Calculated net spin moments per atom of crystals of space group Pm-3m

We calculate net spin moments per atom for 15 crystals of space group Pm-3m with r2SCAN, using VASP 6.6.1, and list them below. These calculations use structures relaxed earlier with PBEsol. Mean atomic masses come from the chemical formulas, not from the calculations.

```
crystal  mean atomic mass (u)  net moment per atom (μB)
CoW15                   176.0                       0.1
CeIr3B                  145.5                       0.0
Mn3InC                   58.3                       1.7
MnCd3O4                  57.0                       0.0
Fe15Co                   56.0                       2.5
GaFe3O                   50.7                       1.3
GaFe3N                   50.3                       1.2
Ni4N                     49.8                       0.4
Mn3GaC                   49.3                       1.6
ZnFe3C                   49.0                       1.3
Fe3NiN                   48.0                       1.7
Li3IrN                   45.4                       0.6
AlFe3Si                  44.5                       1.2
AlFe3H                   39.1                       1.4
CoNi3H4                  29.9                       0.1
```

No clear trend links mean atomic mass to net spin moment per atom in this table. The mean atomic mass hardly separates Ni4N (49.8 u) from Mn3GaC (49.3 u), yet the net spin moment per atom does: 0.4 μB for the first, 1.6 μB for the second.